### A table of elastic constant C44 and band gap for crystals of space group R3m

Below are the elastic constant C44 and band gap of 14 crystals of space group R3m. They come from LDA calculations in CP2K.

```
crystal,C44 (GPa),band gap (eV)
Al3GaBiAs3,32,0.00
GeAs2Te3S,34,0.00
InBP2,43,0.00
GaTlGe2Te2,14,0.00
Bi2Te2Se,38,0.24
GeSnTeSe,40,0.26
Sc2Te2Se,12,0.34
AlBP2,65,0.39
Al4Sb3As,30,0.52
CdTe,13,0.69
BP,9,0.71
Ga2PBr,6,1.05
Al7AsP6,43,1.18
Ga7AsP6,49,1.22
```

Elastic constant C44 and band gap vary without a clear pattern across the table. On average, the elastic constant C44 is 42 GPa for the 4 crystals that contain aluminium. For the rest, it is 26 GPa. The elastic constant C44 is highest for AlBP2, at 65 GPa, and lowest for Ga2PBr, at 6 GPa.

Band gaps calculated with LDA tend to be too small.